**A comparison of distance to the site's neighbours, change in volume per atom and maximum gap near the Fermi level across bismuth-doped crystals**

This table summarizes calculated values of distance to the site's neighbours, change in volume per atom and maximum gap near the Fermi level for 13 bismuth-doped crystals. Each value comes from rev-vdW-DF2, as implemented in VASP 6.6.1.

| crystal | crystal structure | defect | mean distance to neighbours (Å) | change in volume (%) | max. gap near the Fermi level (eV) |
|---|---|---|---|---|---|
| Sn2PbO3 | P4/nmm | Bi-doped, cell of 24 atoms | 2.28 | -2.9 | 0.240 |
| MoTe2 | P6_3/mmc | Bi-doped, cell of 24 atoms | 2.87 | -0.9 | 0.486 |
| ZnPbS2 | P6_3mc | Bi-doped, cell of 32 atoms | 2.66 | -0.7 | 0.643 |
| GeSb2Te3Se | R3m | Bi-doped, cell of 28 atoms | 3.02 | -0.5 | 0.244 |
| W2Te3Se | P3m1 | Bi-doped, cell of 24 atoms | 2.87 | 0.1 | 0.489 |
| WTeSe | Pnnm | Bi-doped, cell of 24 atoms | 2.88 | 0.3 | 0.525 |
| Sn4Se5S3 | Cm | Bi-doped, cell of 24 atoms | 2.80 | 0.9 | 0.302 |
| Mo2TeSeS2 | P3m1 | Bi-doped, cell of 24 atoms | 2.86 | 1.2 | 0.372 |
| WMoTe2Se2 | P3m1 | Bi-doped, +2.25% biaxial strain in the (0001) plane, cell of 24 atoms | 2.92 | 1.4 | 0.259 |
| CdPbSeS | P3m1 | Bi-doped, cell of 36 atoms | 2.89 | 1.5 | 0.767 |
| PbSe | Cmcm | Bi-doped, cell of 24 atoms | 3.22 | 1.7 | 0.315 |
| ZnPS3 | C2/m | Bi-doped, cell of 30 atoms | 2.68 | 3.5 | 0.519 |
| WSeS | P-6m2 | Bi-doped, cell of 24 atoms | 2.66 | 5.2 | 0.487 |

There is no evident connection here between the change in volume per atom and the maximum gap near the Fermi level. The maximum gap near the Fermi level ranges from 0.240 eV for Bi-doped Sn2PbO3 to 0.767 eV for Bi-doped CdPbSeS.